Below are 11 point defects in crystals that contain carbon. For each, the table gives distance to the site's neighbours, density of states near the Fermi level and change in volume per atom as calculated with PBEsol in VASP 6.6.1.

| crystal | crystal structure | defect | mean distance to neighbours (Å) | DOS within 0.4 eV of the Fermi level (states/eV per atom) | change in volume (%) |
|---|---|---|---|---|---|
| W2C | P-31m | 5.56% Ti | 2.100 | 0.506 | -0.16 |
| Nb2Cr2CN | P4mm | Ti-doped, cell of 24 atoms | 2.113 | 0.497 | 1.43 |
| ZrWCS | P-6m2 | Br-doped, cell of 32 atoms | 2.761 | 0.434 | 1.15 |
| TaSiC2 | P3m1 | 25% B | 1.771 | 0.371 | -4.09 |
| Zr6CN5 | P-3m1 | 5% S | 2.457 | 0.307 | 1.84 |
| Hf4Nb2CN5 | P-3m1 | 20% O | 2.274 | 0.288 | 0.24 |
| Hf3Ta2C5 | Immm | 10% B | 2.289 | 0.236 | 0.87 |
| HfTiC2 | P4/mmm | V-doped, cell of 32 atoms | 2.196 | 0.190 | -0.69 |
| Si2C | P-3m1 | Sn-doped, cell of 24 atoms | 2.936 | 0.188 | 18.11 |
| Si3GeC2 | Imm2 | 25% N | 1.978 | 0.159 | -0.33 |
| Si7Ge4C3 | Imm2 | 7.14% Ga | 2.125 | 0.125 | 0.56 |

The distance to the site's neighbours follows the change in volume per atom in most cases. A larger change in volume per atom tends to mean a larger distance to the site's neighbours. Ti-doped Nb2Cr2CN goes against this: its change in volume per atom is larger than that of Hf4Nb2CN5 with 20% O (1.43 % against 0.24 %), yet its distance to the site's neighbours is smaller (2.113 Å against 2.274 Å). The distance to the site's neighbours of Sn-doped Si2C is 2.936 Å, the largest here. The distance to the site's neighbours of TaSiC2 with 25% B is 1.771 Å, the smallest here.